The following table gives 13 crystals that contain gold together with their density, volume per atom, maximum zone-centre phonon frequency without LO shift and minimum optical phonon frequency, as obtained from r2SCAN calculations run in the unnamed code.

| crystal | structure | density (g/cm³) | volume per atom (Å³) | max. phonon at Γ, no LO shift (cm⁻¹) | min. optical phonon at Γ (cm⁻¹) |
|---|---|---|---|---|---|
| InCu2Au | P3m1 | 11.328 | 16.08 | 218.72 | 48.48 |
| AuPS4 | I-4 | 4.295 | 22.95 | 521.39 | 94.77 |
| CuAuPd2 | P3m1 | 13.220 | 14.86 | 231.31 | 53.20 |
| Au2SiP2 | Cmcm | 8.177 | 19.66 | 569.11 | -106.40 |
| InCuAuSn | P3m1 | 10.072 | 20.36 | 201.65 | 88.23 |
| NaAuTe | P4/nmm | 7.663 | 25.11 | 150.38 | -51.50 |
| Au2GeP2 | Cmcm | 8.831 | 19.88 | 563.77 | -54.95 |
| ZnAu2SiSe2S2 | C2 | 6.596 | 22.32 | 455.80 | 41.29 |
| AlCuAu | half-Heusler | 9.620 | 16.54 | 244.50 | 154.95 |
| Zn2CuAu | Heusler | 11.494 | 14.13 | 166.70 | 103.02 |
| LaAu | Cmcm | 10.064 | 27.71 | 121.51 | 60.21 |
| InCuAu2 | I4/mmm | 14.000 | 16.97 | 155.66 | 64.86 |
| Ni5AuSn6 | R-3 | 9.304 | 17.89 | 253.34 | 71.10 |

As a rule, though not without exceptions, the crystals whose density is higher have a smaller volume per atom. One exception is worth pointing out: LaAu has a higher density than Au2SiP2 (10.064 g/cm³ against 8.177 g/cm³), but its volume per atom is larger, 27.71 Å³ compared with 19.66 Å³. At first sight it may seem odd that LaAu is denser than Au2SiP2 even though it has the larger volume per atom. The explanation is that its atoms are heavier on average, 168 u against 97 u, and density is the mean atomic mass divided by the volume per atom.

When reading the phonon table, keep in mind that negative frequencies are really imaginary ones, listed with a minus sign. Their presence tells us that the structure, as given here, is not stable.